Results for crystals of three elements: volumes per atom

Calculations with r2SCAN in VASP yield the volumes per atom of 20 crystals of three elements, which the table collects. The column of mean atomic mass follows from the chemical formula and was not calculated.

| crystal | mean atomic mass (u) | volume per atom (Å³) |
|---|---|---|
| TaMoC2 (Imm2) | 75 | 11.0 |
| MgCo6P4 (P-6m2) | 46 | 11.1 |
| ZrHf5N6 (C2/m) | 89 | 11.6 |
| Sc5InN6 (C2/m) | 35 | 11.7 |
| NbW2C3 (P-6m2) | 83 | 12.4 |
| ZrHf2C3 (P-3m1) | 81 | 12.7 |
| KHF2 (I4/mcm) | 20 | 13.2 |
| Ga2AsN (Cm) | 57 | 16.5 |
| BaBiO3 (cubic perovskite) | 79 | 16.8 |
| Sc2InNi2 (P4/mbm) | 64 | 16.9 |
| CuSiP2 (I-42d) | 38 | 17.7 |
| Al5B2P7 (R3m) | 27 | 18.0 |
| GaCuS2 (Ama2) | 49 | 18.7 |
| InAgO (Cmme) | 80 | 19.1 |
| Li4ICl3 (Pm-3m) | 33 | 19.7 |
| Ba2BeN2 (I4/mmm) | 62 | 20.4 |
| GeSeS (P4/mbm) | 61 | 20.9 |
| Cd3Se2S (P-3m1) | 88 | 22.1 |
| NiAgSn8 (C222) | 112 | 24.2 |
| Sr2HfSe4 (I4/mmm) | 96 | 29.4 |

The volume per atom ranges from 11.0 Å³ for TaMoC2 to 29.4 Å³ for Sr2HfSe4. Knowing the mean atomic mass of a crystal here says little about its volume per atom.